Table of elastic constant C33 and estimated Vickers hardness for crystals of two elements

The table lists the elastic constant C33 and estimated Vickers hardness of 7 crystals of two elements, calculated with PET-MAD-S 1.6 in UPET 0.3.1. The calculations do not produce the mean atomic mass. The formula determines it.

| crystal | C33 (GPa) | mean atomic mass (u) | estimated Vickers hardness (GPa) |
|---|---|---|---|
| Si3Sn (P-4m2) | 114.2 | 50.74 | 6.28 |
| SiGe5 (P-3m1) | 132.1 | 65.21 | 6.01 |
| Si5Sn (P3m1) | 160.3 | 43.19 | 6.70 |
| Ge9C (R3m) | 165.6 | 66.57 | 6.86 |
| Si9Sn (R3m) | 169.2 | 37.15 | 7.32 |
| GaN (wurtzite) | 378.4 | 41.87 | 16.52 |
| SiC5 (P-3m1) | 987.5 | 14.69 | 47.25 |

Crystals with a higher elastic constant C33 mostly have a higher estimated Vickers hardness as well. The trend fails for SiGe5 against Si3Sn: SiGe5 leads in elastic constant C33 (132.1 GPa against 114.2 GPa), but its estimated Vickers hardness is lower (6.01 GPa against 6.28 GPa). The 3 crystals that contain tin have a mean elastic constant C33 of 147.9 GPa, the others 415.9 GPa. SiC5 tops the table in elastic constant C33 with 987.5 GPa. Si3Sn sits at the bottom with 114.2 GPa.